**Work function and maximum atomic spin moment in a set of films with (010) faces**

For 8 films with (010) faces, I calculated work function and maximum atomic spin moment with PBEsol in Quantum ESPRESSO 7.5, and the table collects them.

\begin{tabular}{lrrrr}
\hline
crystal & crystal structure & film & work function (eV) & max. spin moment of an atom (μB) \\
\hline
FeCoNi(010) & Imm2 & 8.8 Å & 4.756 & 2.8 \\
Fe3Co2(010) & Fmmm & 3.9 Å & 4.938 & 2.7 \\
Mn2Fe3Ni5B10(010) & – & 7 Å, Mn at the surface & 4.692 & 2.5 \\
MnFeB2(010) & Pmc2\_1 & 12.1 Å & 4.928 & 2.0 \\
Ti2TaVSi4(010) & – & 10 Å, V at the surface & 4.313 & 1.5 \\
Nb2CrCN2(010) & Imm2 & 4.3 Å & 3.620 & 1.5 \\
Co3PdPt2O6(010) & C2/m & 12.7 Å & 4.690 & 1.4 \\
NiCuRu(010) & Imm2 & 9.0 Å & 5.112 & 0.6 \\
\hline
\end{tabular}

In this table, work function and maximum atomic spin moment don't appear to be related in any clear way. Mn2Fe3Ni5B10(010) and Co3PdPt2O6(010) have nearly the same work function (4.692 eV and 4.690 eV), yet their maximum atomic spin moment differs clearly, 2.5 μB against 1.4 μB. For Nb2CrCN2(010) the work function is 3.620 eV, the smallest in the set, whereas NiCuRu(010) reaches 5.112 eV, the largest.